## Table of substitution energy, distance to the site's neighbours and change in volume per atom for point defects in crystals that contain silicon

The table lists the substitution energy, distance to the site's neighbours and change in volume per atom of 8 point defects in crystals that contain silicon. All values were calculated with r2SCAN+rVV10 in the unnamed code.

| crystal | crystal structure | defect | substitution energy (eV) | mean distance to neighbours (Å) | change in volume (%) |
|---|---|---|---|---|---|
| CdSiP2 | I-42d | Pd-doped, cell of 40 atoms | 0.65 | 2.3771 | -1.5 |
| MoSi2 | I4/mmm | Mn-doped, cell of 27 atoms | 1.29 | 2.5602 | -1.3 |
| Pd2Si | P-62m | Co-doped, cell of 27 atoms | 0.94 | 2.2766 | -1.3 |
| In2Si2O7 | Fd-3m | Zn-doped, cell of 44 atoms | 1.95 | 1.9151 | -0.8 |
| SiC | P3m1 | O-doped, cell of 70 atoms | 0.13 | 2.0506 | 0.2 |
| SiGe7 | Pmn2_1 | Al-doped, cell of 32 atoms | 0.17 | 2.4397 | 0.7 |
| WSi2 | P6_222 | Nb-doped, cell of 27 atoms | -0.98 | 2.6293 | 0.9 |
| CdSiN2 | Pna2_1 | O-doped, cell of 32 atoms | -1.23 | 1.7360 | 1.0 |

Sort the crystals by change in volume per atom. The substitution energy then mostly falls. So a larger change in volume per atom tends to mean a lower substitution energy. Compare Zn-doped In2Si2O7 and Pd-doped CdSiP2. The change in volume per atom is larger for Zn-doped In2Si2O7, -0.8 % against -1.5 %. Still, the substitution energy of Zn-doped In2Si2O7 is higher, 1.95 eV against 0.65 eV. The change in volume per atom ranges from -1.5 % for Pd-doped CdSiP2 to 1.0 % for O-doped CdSiN2.